**Crystals that contain calcium: density, volume per atom and band gap**

9 crystals that contain calcium listed. Their density, volume per atom and band gap were calculated with PBEsol, run in the unnamed plane-wave code. Measured band gaps are usually larger than those from PBEsol.

```
crystal	structure	density (g/cm³)	volume per atom (Å³)	band gap (eV)
CaC6	R-3m	2.6	10.26	0.0
CaSnS3	cubic perovskite	3.5	24.19	0.0
CaSe	I4mm	3.9	25.26	1.9
CaIr2	cubic Laves	13.4	17.48	0.0
KCaInWO6	Imm2	6.0	13.20	2.9
CaO	P4/nmm	3.4	13.85	3.2
Ca3P2	Pm-3m	2.1	28.81	0.4
CaMg2Bi2	P-3m1	5.7	29.50	0.5
CaZrAs2	R-3m	5.2	22.23	0.0
```

In this table, volume per atom does not track band gap in any visible way.